The table lists the effective electron mass, Poisson's ratio and longitudinal speed of sound of 10 crystals that contain rubidium, calculated with PBE in GPAW. Calculations of this kind do not show whether all of these crystals can be made, and some of them exist only on paper.

<table>
<tr><th>crystal</th><th>structure</th><th>electron mass (mₑ)</th><th>Poisson's ratio</th><th>longitudinal speed of sound (km/s)</th></tr>
<tr><td>CsRb3H2Br2</td><td>I4/mmm</td><td>0.55</td><td>0.259</td><td>2.627</td></tr>
<tr><td>RbAsF6</td><td>R-3</td><td>1.09</td><td>0.252</td><td>2.245</td></tr>
<tr><td>Rb3I2Br</td><td>P-3m1</td><td>0.36</td><td>0.278</td><td>2.273</td></tr>
<tr><td>RbKSn2O3</td><td>R-3m</td><td>0.32</td><td>0.220</td><td>3.496</td></tr>
<tr><td>RbPbI3</td><td>cubic perovskite</td><td>0.17</td><td>0.317</td><td>2.326</td></tr>
<tr><td>RbNiF3</td><td>cubic perovskite</td><td>2.27</td><td>0.273</td><td>5.160</td></tr>
<tr><td>CsRbSn2Br6</td><td>P4/mmm</td><td>0.14</td><td>0.311</td><td>2.821</td></tr>
<tr><td>RbF</td><td>rock salt</td><td>0.48</td><td>0.281</td><td>3.391</td></tr>
<tr><td>CsRbK2I2Br2</td><td>I-4m2</td><td>0.38</td><td>0.285</td><td>2.393</td></tr>
<tr><td>RbKTe</td><td>half-Heusler</td><td>0.30</td><td>0.294</td><td>2.673</td></tr>
</table>

On the whole, the Poisson's ratio is lower where the effective electron mass is larger, although the tendency is not strict. The tendency does not hold for RbNiF3 compared with RbKSn2O3. With effective electron mass values of 2.27 mₑ and 0.32 mₑ, their Poisson's ratios are 0.273 and 0.220, so the Poisson's ratio of RbNiF3 is higher. Among the 3 crystals that contain fluorine, the effective electron mass averages 1.28 mₑ, against 0.32 mₑ among the others. Values of the effective electron mass range from 0.14 mₑ for CsRbSn2Br6 to 2.27 mₑ for RbNiF3.